The table lists the maximum shift of a host atom and outward shift of the neighbours of 16 point defects in crystals that contain molybdenum, calculated with PET-OMat-S in UPET.

| crystal | crystal structure | defect | max. shift of a host atom (Å) | mean outward shift of neighbours (Å) |
|---|---|---|---|---|
| WMoC | P3m1 | W vacancy, cell of 26 atoms | 0.067 | -0.07 |
| CoRuMo2 | P4/mmm | Ru-on-Mo antisite, cell of 32 atoms | 0.042 | -0.03 |
| TiNbMoSi6 | P2 | Ti-on-Nb antisite, cell of 36 atoms | 0.044 | -0.02 |
| Al10WMo | P312 | Mo-on-Al antisite (site 5 of 5), cell of 36 atoms | 0.031 | -0.02 |
| GaMo3 | Pm-3n | Mo vacancy, cell of 31 atoms | 0.120 | -0.01 |
| WMoO6 | P2_1 | Mo-on-W antisite (site 2 of 2), cell of 32 atoms | 0.253 | -0.01 |
| ZrHf2MoPb2 | Immm | Zr-on-Pb antisite, cell of 36 atoms | 0.151 | -0.01 |
| ZrMo2 | I4_1/amd | Zr vacancy, −0.8% biaxial strain in the (001) plane, cell of 23 atoms | 0.041 | -0.01 |
| Al5CuWMo | Cmmm | Mo-on-W antisite, +1.5% biaxial strain in the (110) plane, cell of 32 atoms | 0.013 | 0.00 |
| WMoSi3Ge | Amm2 | W-on-Ge antisite, cell of 36 atoms | 0.021 | 0.00 |
| WMo2Si6 | C222 | W-on-Mo antisite, cell of 36 atoms | 0.010 | 0.01 |
| TiAlMoC | P-6m2 | Ti vacancy, cell of 31 atoms | 0.091 | 0.01 |
| W2MoSi6 | Fmmm | Mo-on-Si antisite (next to 3 Mo, 5 Si and 2 W), cell of 27 atoms | 0.033 | 0.02 |
| TiMoN2 | P3m1 | Mo vacancy (site 2 of 2), cell of 31 atoms | 0.150 | 0.04 |
| W2MoSi5Ge | Fmm2 | Ge-on-W antisite, cell of 27 atoms | 0.095 | 0.07 |
| MoTe2 | – | Mo-on-Te antisite, sheet, cell of 36 atoms | 0.208 | 0.20 |

No clear trend links the maximum shift of a host atom to the outward shift of the neighbours here. Of all entries, the Mo-on-Te antisite in MoTe2 has the largest outward shift of the neighbours (0.20 Å) and the W vacancy in WMoC the smallest outward shift of the neighbours (-0.07 Å).